Calculated band gap, minimum optical phonon frequency and transverse speed of sound of crystals of space group R-3m

This table collects band gap, minimum optical phonon frequency and transverse speed of sound for 12 crystals of space group R-3m, each calculated with PBEsol in SIESTA.

| crystal | band gap (eV) | min. optical phonon at Γ (cm⁻¹) | transverse speed of sound (km/s) |
|---|---|---|---|
| KN3 | 4.24 | 127.80 | 1.66 |
| Li4IN | 1.71 | 109.00 | 2.86 |
| NbPt | 0.00 | 103.76 | 2.38 |
| CsCrS2 | 0.72 | 75.19 | 2.78 |
| Ba2PBr | 1.38 | 70.85 | 1.97 |
| CdSnF4 | 2.12 | 67.08 | 1.94 |
| ZnAu3 | 0.00 | 46.37 | 1.38 |
| CaLi4CdSn2 | 0.00 | 42.12 | 2.16 |
| CaLi4CdSi2 | 0.00 | 29.16 | 2.44 |
| Pd3Bi2Te2 | 0.00 | −39.20 | 1.72 |
| YPt3B | 0.00 | −121.89 | 1.65 |
| K4SnP2 | 0.00 | −144.19 | 1.84 |

Crystals with a higher minimum optical phonon frequency mostly have a larger band gap as well. The trend does not hold for NbPt and CdSnF4. Although the minimum optical phonon frequency of NbPt is higher (103.76 cm⁻¹ versus 67.08 cm⁻¹), its band gap is smaller (0.00 eV versus 2.12 eV). Of all entries, KN3 has the highest minimum optical phonon frequency (127.80 cm⁻¹) and K4SnP2 the lowest (−144.19 cm⁻¹).

Band gaps calculated with PBEsol are usually smaller than measured ones. The table gives the phonon frequencies. Imaginary frequencies are written with a minus sign, and their presence means this form of the structure is not stable.